Computed density, mean nearest-neighbour distance and formation energy for a set of crystals that contain gallium

The table below summarises the density, mean nearest-neighbour distance and formation energy of 19 crystals that contain gallium. All values were obtained from optB88-vdW calculations performed in CP2K.

```
crystal      structure  density (g/cm³)  mean nearest-neighbour distance (Å)  formation energy (eV/atom)
GaRu         CsCl type            10.11                                 2.63                      -0.212
GaInN2            P3m1             6.27                                 2.03                      -0.215
AlGa3Sb2As2         Pm             4.85                                 2.54                      -0.274
Al3Ga2InSb6       P3m1             4.70                                 2.72                      -0.193
Ga2CdS4         spinel             4.30                                 2.51                      -0.760
AlGaSbAs          Pmm2             4.51                                 2.57                      -0.324
GaInS2          P6_3mc             4.18                                 2.47                      -0.721
Ga2B3As5           R3m             5.07                                 2.17                       0.076
Ga2In3As5          R3m             5.15                                 2.58                      -0.242
Sr2Zr2GaIr4       C2/m            10.48                                 2.72                      -0.520
AlGa4Sb2As3         Cm             4.86                                 2.54                      -0.291
Ga3Pt2Sn           R3m             9.91                                 2.63                      -0.463
Ga2TeSe2           R3m             5.69                                 2.68                      -0.348
NbGaSe2S2           Pm             4.53                                 2.42                      -0.737
GaAlN2            P3m1             4.61                                 1.92                      -1.131
Sr2Ti2GaIr4       C2/m             9.54                                 2.64                      -0.590
GaIn5As5N         P3m1             5.29                                 2.54                      -0.011
LaGaPd2Sb         Pma2             8.16                                 2.71                      -0.804
Ga2Ge2Te5        P-3m1             5.97                                 2.88                      -0.141
```

The formation energy is highest for Ga2B3As5, at 0.076 eV/atom, and lowest for GaAlN2, at -1.131 eV/atom. Comparison of the density with the formation energy reveals no consistent trend across these crystals. Despite an almost identical density, at 4.70 g/cm³ for Al3Ga2InSb6 and 4.61 g/cm³ for GaAlN2, the two crystals differ markedly in formation energy: -0.193 eV/atom against -1.131 eV/atom.